**Crystals of space group P4/mmm: formation energy, density of states near the Fermi level and volume per atom**

We calculated the formation energy, density of states near the Fermi level and volume per atom of 10 crystals of space group P4/mmm with PBE, using CP2K 2026.2, and the results are listed below. We list the mean atomic mass for reference. It is obtained from the formula alone.

| crystal | formation energy (eV/atom) | mean atomic mass (u) | DOS within 0.2 eV of the Fermi level (states/eV per atom) | volume per atom (Å³) |
|---|---|---|---|---|
| SrAl2PbO6 | -2.196 | 44.5 | 0.63 | 11.249 |
| TiNbCN | -1.131 | 41.7 | 0.39 | 10.489 |
| LiInO | -1.108 | 45.9 | 0.16 | 13.986 |
| BaPd2P2 | -0.764 | 82.4 | 0.34 | 21.318 |
| Al5Ni4Pt | -0.701 | 56.5 | 0.43 | 12.638 |
| InPt5Si | -0.501 | 159.8 | 0.45 | 16.369 |
| Hf2SiC | -0.440 | 99.3 | 0.16 | 15.847 |
| ZrRuSi2 | -0.383 | 62.1 | 0.54 | 15.301 |
| TaAl | -0.226 | 104.0 | 0.37 | 16.742 |
| NiCu2Hg | 0.135 | 96.6 | 0.33 | 14.020 |

The largest volume per atom in the table belongs to BaPd2P2 (21.318 Å³). The smallest volume per atom belongs to TiNbCN (10.489 Å³). Crystals with a higher mean atomic mass tend to have a larger volume per atom as well, though not in every case. An example that breaks the pattern: InPt5Si (mean atomic mass 159.8 u, volume per atom 16.369 Å³) and BaPd2P2 (mean atomic mass 82.4 u, volume per atom 21.318 Å³). Although the mean atomic mass of InPt5Si is higher, its volume per atom is smaller. With PBE, expect volumes a little above the measured ones and densities a little below.